### Crystals that contain caesium: longitudinal speed of sound, mean nearest-neighbour distance and electronic permittivity

This table contains 11 crystals that contain caesium. Their longitudinal speed of sound, mean nearest-neighbour distance and electronic permittivity were computed with PBEsol in the unnamed code.

```
crystal            longitudinal speed of sound (km/s)  mean nearest-neighbour distance (Å)  electronic relative permittivity
Cs2PtI4 (P4/mmm)                                  1.8                               2.9687                               3.4
Cs2ZrI6 (Fm-3m)                                   2.0                               3.1194                               4.8
Cs2PtClF5 (I4mm)                                  2.2                               2.2721                               2.5
Cs2PtCl5F (I4mm)                                  2.2                               2.5138                               3.1
CsRb3Pb4Br12 (Pm)                                 2.2                               3.0690                               4.1
CsKTl2O2 (P-1)                                    2.3                               2.4843                               5.2
Cs2PtH3F3 (Fmm2)                                  2.3                               2.0640                               2.6
CsRbSnCl6 (F-43m)                                 2.4                               2.7094                               3.0
Cs4Br3Cl (Im-3m)                                  2.6                               3.6404                               3.1
Cs4BrCl3 (Im-3m)                                  2.7                               3.5648                               3.0
Cs2LiGaH6 (P-3m1)                                 3.3                               2.0505                               4.0
```

The mean nearest-neighbour distance ranges from 2.0505 Å for Cs2LiGaH6 to 3.6404 Å for Cs4Br3Cl. No consistent connection is found here between electronic permittivity and mean nearest-neighbour distance.